# Calculated density of states near the Fermi level and distance to the site's neighbours of point defects in crystals that contain selenium

Listed here are 10 point defects in crystals that contain selenium with their density of states near the Fermi level and distance to the site's neighbours, calculated with PBE in GPAW.

```
crystal   crystal structure                             defect  DOS within 0.4 eV of the Fermi level (states/eV per atom)  mean distance to neighbours (Å)
TaPbSe2               P-6m2                             25% As                                                      0.335                             3.36
ZrTeSe                    –                    8.33% Bi, sheet                                                      0.335                             3.13
GaInSe3                   –                    14.3% Pb, sheet                                                      0.114                             2.92
PtSe2                     –                      25% Bi, sheet                                                      0.211                             2.85
TaSe2                     –                    8.33% Sb, sheet                                                      0.518                             2.81
TiSe2                     –  Hf-doped, sheet, cell of 36 atoms                                                      0.256                             2.65
Cu2SeS                 P3m1                           16.7% Sb                                                      0.348                             2.62
Cu3AsSe4              I-42m         Sn-doped, cell of 32 atoms                                                      0.448                             2.60
VSe2                      –                    4.17% As, sheet                                                      0.605                             2.52
PdSe2                  Pa-3          S-doped, cell of 24 atoms                                                      0.578                             2.50
```

The highest density of states near the Fermi level in the table is that of VSe2 with 4.17% As, 0.605 states/eV per atom. The lowest is that of GaInSe3 with 14.3% Pb, 0.114 states/eV per atom. The distance to the site's neighbours tends to fall as the density of states near the Fermi level rises. Compare TaPbSe2 with 25% As and PtSe2 with 25% Bi. The density of states near the Fermi level is 0.335 states/eV per atom for TaPbSe2 with 25% As and 0.211 states/eV per atom for PtSe2 with 25% Bi. The distance to the site's neighbours of TaPbSe2 with 25% As, 3.36 Å, is nevertheless larger than that of PtSe2 with 25% Bi, 2.85 Å.